**Calculated maximum atomic spin moment and maximum gap near the Fermi level of point defects in crystals that contain oxygen**

Each row of the table below is one of 13 point defects in crystals that contain oxygen. The columns give the maximum atomic spin moment and maximum gap near the Fermi level, which we calculated with vdW-DF-C09 in SIESTA 5.4.2. The structures used here came from an earlier relaxation with PBEsol.

```
crystal    crystal structure                                                              defect  max. spin moment of an atom (μB)  max. gap near the Fermi level (eV)
Mg2SiO4               spinel                                                            12.5% Ga                              0.10                                4.66
Al2H2SO3                   –                   Al vacancy (4-fold site), sheet, cell of 31 atoms                              0.29                                2.59
TiPbBi2O6                 R3                                   Li interstitial, cell of 31 atoms                              0.29                                0.86
LiAlO2                  R-3m  Ge-doped, +1% biaxial strain in the (0001) plane, cell of 52 atoms                              0.31                                3.64
AlIn3O6                   R3                                        Al vacancy, cell of 39 atoms                              0.34                                1.66
Mg3CdO4                 Amm2                                          Ag-doped, cell of 32 atoms                              0.36                                1.14
ScInCdO4                 R3m                                        Cd vacancy, cell of 27 atoms                              0.44                                1.45
MgZn3O4                   Pm                                                             6.25% N                              0.51                                1.19
CaH12I2O6               P321                                          Se-doped, cell of 42 atoms                              0.65                                2.32
La2ScAlO6                R-3                                          Ti-doped, cell of 40 atoms                              0.69                                3.72
La2O3                   C2/m  N-doped, −1% biaxial strain in the (11-20) plane, cell of 30 atoms                              0.70                                2.53
ZrHfO4                    Pc                                        Zr vacancy, cell of 23 atoms                              0.90                                3.65
MnMoO4                  P2/c                                          In-doped, cell of 24 atoms                              4.18                                0.25
```

Sorting the crystals by maximum gap near the Fermi level did not put the maximum atomic spin moment in any clear order. Looking down the maximum gap near the Fermi level column, we found the largest value for Mg2SiO4 with 12.5% Ga (4.66 eV) and the smallest for In-doped MnMoO4 (0.25 eV).